For 10 point defects in crystals that contain indium, the change in volume per atom and distance to the site's neighbours were calculated with PBEsol, using Quantum ESPRESSO 7.5. The table collects the results.

```
crystal     crystal structure                                           defect  change in volume (%)  mean distance to neighbours (Å)
In3SbAs2                 P3m1                        S-doped, cell of 24 atoms                 −1.53                             2.67
Ga3InN4                  P3m1                        P-doped, cell of 32 atoms                  3.71                             2.30
GaIn3N4                  P3m1                                          6.25% C                  0.39                             2.15
Al2GaInO6                  R3                       Pb-doped, cell of 40 atoms                  1.35                             2.31
Ga2InCuO4               P-6m2                        F-doped, cell of 32 atoms                  3.01                             2.10
AlIn3N4                 P-43m                       Pb-doped, cell of 32 atoms                  3.67                             2.22
InN                  wurtzite  25% C, −1.5% biaxial strain in the (0001) plane                  2.07                             2.19
InAlN2                   P3m1                                          16.7% C                  1.31                             2.13
GaInN2                   P3m1                        S-doped, cell of 36 atoms                  3.56                             2.42
AlGa3In2P6                 Cm                                         16.7% Si                  1.37                             2.45
```

No clear connection between the distance to the site's neighbours and the change in volume per atom appears among these crystals. The largest change in volume per atom belongs to P-doped Ga3InN4 (3.71 %), the smallest change in volume per atom to S-doped In3SbAs2 (−1.53 %). Nearly the same distance to the site's neighbours does not mean the same change in volume per atom, as P-doped Ga3InN4 (2.30 Å, 3.71 %) and Pb-doped Al2GaInO6 (2.31 Å, 1.35 %) show.